Below are 10 films that contain carbon with their minimum direct gap, ionisation energy and electron affinity. Each value was calculated in VASP with r2SCAN+rVV10. Structure relaxation was done with r2SCAN prior to the calculations listed here.

\begin{tabular}{lrrrrr}
\hline
crystal & crystal structure & film & minimum direct gap (eV) & ionisation energy (eV) & electron affinity (eV) \\
\hline
Na2PdC2(11-20) & P-3m1 & 8.9 Å & 0.8 & 3.78 & 2.968 \\
TaC(110) & zinc blende & 6.8 Å & 0.3 & 4.39 & 4.109 \\
SiC(100) & Pmma & 9.0 Å & 0.3 & 4.47 & 4.153 \\
SiGe2C(11-20) & P3m1 & 7.1 Å & 0.7 & 4.84 & 4.572 \\
Si2GeSnC2(010) & Cm & 6.9 Å & 0.6 & 4.94 & 4.582 \\
MgCd2C3N6(010) & C2/m & 15.5 Å & 2.7 & 5.07 & 2.507 \\
Al2CO(11-20) & P-6m2 & 8.6 Å & 2.9 & 5.30 & 2.615 \\
KCSN(010) & Pbcm & 16.4 Å & 4.7 & 6.19 & 1.611 \\
NaCNO(11-20) & R3m & 6.9 Å & 5.2 & 6.51 & 1.373 \\
LiHC2O2(010) & P-1 & 14.1 Å & 3.4 & 6.61 & 3.212 \\
\hline
\end{tabular}

3 crystals in the table contain nitrogen. Their mean minimum direct gap is 4.2 eV, against 1.3 eV for the rest. In most cases, the minimum direct gap is larger where the ionisation energy is higher. This is a tendency, not a rule. SiC(100) is an exception. Its ionisation energy is higher than that of Na2PdC2(11-20) (4.47 eV against 3.78 eV). Yet its minimum direct gap is smaller: 0.3 eV against 0.8 eV.